**Mean nearest-neighbour distance and c-axis phonon-limited resistivity at 300 K of crystals of two elements**

The table lists mean nearest-neighbour distance and c-axis phonon-limited resistivity at 300 K for 9 crystals of two elements. All values were calculated with r2SCAN in the unnamed code.

| crystal | structure | mean nearest-neighbour distance (Å) | c-axis phonon-limited resistivity at 300 K (μΩ cm) |
|---|---|---|---|
| Au3Pd | I4/mmm | 2.86 | 2.3 |
| NiCu2 | I4/mmm | 2.48 | 3.0 |
| TaW2 | CdI2 type | 2.77 | 4.4 |
| AlCu3 | I4/mmm | 2.56 | 4.8 |
| VW2 | I4/mmm | 2.68 | 5.0 |
| Al5Cu | I4/mcm | 2.57 | 9.9 |
| CuRh2 | I4/mmm | 2.63 | 14.2 |
| Nb2W | I4/mmm | 2.79 | 15.4 |
| Nb3Cu2 | I4/mmm | 2.68 | 26.0 |

In this set, the mean nearest-neighbour distance does not follow the c-axis phonon-limited resistivity at 300 K in any clear way. The highest c-axis phonon-limited resistivity at 300 K belongs to Nb3Cu2, at 26.0 μΩ cm. The lowest belongs to Au3Pd, at 2.3 μΩ cm.